## Calculated volume per atom and density of crystals that contain oxygen

For 10 crystals that contain oxygen, the volume per atom and density come from calculations with MACE-MPA-0 in MACE 0.3.16. The table collects them. The formula alone gives the mean atomic mass. No calculation was needed for it.

| crystal | mean atomic mass (u) | volume per atom (Å³) | density (g/cm³) |
|---|---|---|---|
| VInO4 (Cmmm) | 38 | 11.737 | 5.4 |
| Ba3CaSb2O (P4/mmm) | 102 | 42.416 | 4.0 |
| BaBiO3 (Fm-3m) | 79 | 17.313 | 7.6 |
| LuPO4 (P6_222) | 45 | 13.757 | 5.4 |
| TiTaO4 (R-3m) | 49 | 10.123 | 8.0 |
| Zr2TiPb3O9 (Pm) | 66 | 14.695 | 7.5 |
| ScAgO2 (R-3m) | 46 | 14.316 | 5.4 |
| HfV3O8 (P-4m2) | 38 | 9.946 | 6.4 |
| ZrTiO4 (P-4m2) | 34 | 11.063 | 5.1 |
| Al2Cd3SnO8 (Cm) | 46 | 12.736 | 5.9 |

The largest volume per atom belongs to Ba3CaSb2O, at 42.416 Å³. The smallest belongs to HfV3O8, at 9.946 Å³. As a tendency, the volume per atom is larger in crystals whose mean atomic mass is higher. Compare TiTaO4 with LuPO4. The mean atomic mass is 49 u for TiTaO4 and 45 u for LuPO4. The volume per atom is 10.123 Å³ for TiTaO4 and 13.757 Å³ for LuPO4, so it is smaller for the crystal with the higher mean atomic mass.